**Table of minimum direct gaps: crystals of three elements**

For this table we calculated the minimum direct gaps of 10 crystals of three elements, using r2SCAN+rVV10 as implemented in VASP 6.6.1. Structure relaxation was done in an earlier step, using rVV10. The mean atomic mass column needs no calculation of its own, since the formula fixes it.

\begin{tabular}{lrr}
\hline
crystal & minimum direct gap (eV) & mean atomic mass (u) \\
\hline
WTeSe (P6\_3mc) & 1.3 & 130.14 \\
GeSb2Te4 (R3m) & 0.3 & 118.08 \\
Y2Ge2Te5 (P-3m1) & 1.0 & 106.79 \\
WMoS4 (P-3m1) & 1.5 & 68.01 \\
SrSnO2 (Cmc2\_1) & 1.2 & 59.58 \\
GeSnO2 (Pmn2\_1) & 2.3 & 55.83 \\
GeSnO2 (Cmc2\_1) & 2.4 & 55.83 \\
ZnSnO2 (P4mm) & 2.1 & 54.02 \\
MgSnO2 (P4mm) & 2.4 & 43.75 \\
WMo3O12 (Pm) & 2.7 & 41.48 \\
\hline
\end{tabular}

Of all entries, GeSb2Te4 has the smallest minimum direct gap and WMo3O12 the largest, at 0.3 eV and 2.7 eV respectively. On the whole, minimum direct gap and mean atomic mass move in opposite directions here: a larger minimum direct gap usually comes with a lower mean atomic mass.

One exception is WTeSe. Its minimum direct gap is larger than that of Y2Ge2Te5 (1.3 eV against 1.0 eV), yet its mean atomic mass is higher (130.14 u against 106.79 u). Of the crystals in the table, 3 contain tellurium. Their mean minimum direct gap is 0.9 eV, while the rest average 2.1 eV.